## Calculated lattice parameter a and density for crystals with the rock-salt structure

I calculated the lattice parameter a and density for 7 crystals with the rock-salt structure with BEEF-vdW, using VASP, and put the results in the table below.

\begin{tabular}{lrr}
\hline
crystal & a (Å) & density (g/cm³) \\
\hline
CdO & 4.810 & 7.665 \\
CdS & 5.545 & 5.629 \\
PbS & 6.055 & 7.159 \\
PbSe & 6.276 & 7.689 \\
InTe & 6.380 & 6.201 \\
LaTe & 6.524 & 6.375 \\
PbTe & 6.635 & 7.612 \\
\hline
\end{tabular}

The density ranges from 5.629 g/cm³ for CdS up to 7.689 g/cm³ for PbSe. The lattice parameter a and the density don't appear to be related in any obvious way here. The mean density is 7.487 g/cm³ among the 3 crystals that contain lead and 6.467 g/cm³ among the remaining ones.